For 9 crystals of space group P1 that contain sulfur I ran PBE calculations in VASP. The table shows the resulting effective electron mass, formation energy and band gap.

| crystal | electron mass (mₑ) | formation energy (eV/atom) | band gap (eV) |
|---|---|---|---|
| BaSrLi2B6S12 | 1.7 | -0.92 | 2.8 |
| CsRbSb4S8 | 0.8 | -0.52 | 1.4 |
| LiAuS2 | 0.7 | -0.41 | 0.4 |
| Cs2Ga2Te3S | 0.7 | -0.81 | 1.7 |
| Al2Ga2Se3S3 | 0.2 | -0.78 | 1.6 |
| Ga4SeS5 | 0.2 | -0.64 | 1.4 |
| Mg2Zn2TeSeS2 | 0.2 | -0.93 | 1.4 |
| Ga4Se3S3 | 0.2 | -0.61 | 1.1 |
| Zn3CdHg2S6 | 0.1 | -0.54 | 0.9 |

The band gap ranges from 0.4 eV for LiAuS2 up to 2.8 eV for BaSrLi2B6S12. Crystals with a higher formation energy mostly have a smaller band gap, though not in every case. It doesn't hold for every pair. For CsRbSb4S8 I get a formation energy of -0.52 eV/atom and a band gap of 1.4 eV, for Ga4Se3S3 a formation energy of -0.61 eV/atom and a band gap of 1.1 eV, so CsRbSb4S8 has the higher formation energy but its band gap is larger. The formation energy of BaSrLi2B6S12 (-0.92 eV/atom) is very close to that of Mg2Zn2TeSeS2 (-0.93 eV/atom). Their band gap is not: I get 2.8 eV and 1.4 eV.